**Band gap, density and mean nearest-neighbour distance of crystals of space group P6_3mc that contain sulfur, calculated values**

This brief covers 9 crystals of space group P6_3mc that contain sulfur. Their band gap, density and mean nearest-neighbour distance, as listed in the table, were calculated with r2SCAN in VASP 6.6.1. The values of mean atomic mass derive from the composition, not from the calculations.

```
crystal,band gap (eV),mean atomic mass (u),density (g/cm³),mean nearest-neighbour distance (Å)
Na6ZnSe3S,2.51,43,3.040,2.648
SrSnS3,0.55,61,3.868,2.635
CdZnS2,1.85,60,4.485,2.385
Li6ZnS4,3.51,21,2.215,2.366
Zn3HgS4,1.75,66,5.184,2.364
CuS,0.00,48,4.609,2.233
AgCSN,2.58,41,3.055,1.543
AuCSN,1.40,64,5.025,1.513
LiCSN,4.61,16,1.340,1.476
```

No clear relation between mean atomic mass and mean nearest-neighbour distance is evident in this table. In terms of mean nearest-neighbour distance, Na6ZnSe3S (2.648 Å) and LiCSN (1.476 Å) mark the two ends of the range.